**Band gap and ionisation energy, sheets that contain oxygen**

Calculated band gap and ionisation energy for 8 sheets that contain oxygen. Method rSCAN, program VASP. Relaxation was done separately, with PBE.

```
crystal    band gap (eV)  ionisation energy (eV)
H3OF                7.95                    9.36
H3ClO               6.60                    8.39
H3BrO               5.85                    7.88
BaBi2O4             3.27                    5.10
SrBi2O4             3.16                    5.02
SnPbO2              2.83                    4.89
PbO                 2.88                    4.80
Sn2Pb2SO3           2.19                    4.72
```

- Where the band gap is larger, the ionisation energy is mostly higher too.
- Counterexample: band gap of PbO is larger than that of SnPbO2 (2.88 eV, 2.83 eV), yet the ionisation energy of PbO is lower (4.80 eV, 4.89 eV).
- The highest ionisation energy belongs to H3OF (9.36 eV) and the lowest to Sn2Pb2SO3 (4.72 eV).